## Crystals of space group P6/mmm: density of states near the Fermi level and Fermi velocity

The density of states near the Fermi level and Fermi velocity given here for 7 crystals of space group P6/mmm are computed values. They come from PW91 calculations carried out with FLEUR. Before these calculations, all structures had been relaxed with PBEsol. The column for mean atomic mass needs no calculation. The formula of each crystal determines it.

```
crystal  DOS within 0.2 eV of the Fermi level (states/eV per atom)  mean atomic mass (u)  mean Fermi velocity (×10⁵ m/s)
Ta                                                             1.1                   181                             4.5
VP2                                                            0.8                    38                             4.9
VGa2                                                           0.7                    63                             2.8
MoB2                                                           0.5                    39                             6.5
VB2                                                            0.4                    24                             5.0
NbB2                                                           0.3                    38                             8.2
TaB2                                                           0.3                    68                             8.7
```

There is an inverse tendency between density of states near the Fermi level and Fermi velocity. Crystals with a higher density of states near the Fermi level mostly show a lower Fermi velocity. The trend does not hold for Ta and VGa2. Ta has a higher density of states near the Fermi level than VGa2 (1.1 states/eV per atom and 0.7 states/eV per atom). Its Fermi velocity of 4.5 ×10⁵ m/s is still higher than the 2.8 ×10⁵ m/s of VGa2.

The Fermi velocity of TaB2 is the highest in this set, at 8.7 ×10⁵ m/s. At the other end, VGa2 has a Fermi velocity of 2.8 ×10⁵ m/s. The series VB2 5.0 ×10⁵ m/s, NbB2 8.2 ×10⁵ m/s, TaB2 8.7 ×10⁵ m/s differs only in one element, taken from successive rows of one group. Each step down the group raises the Fermi velocity.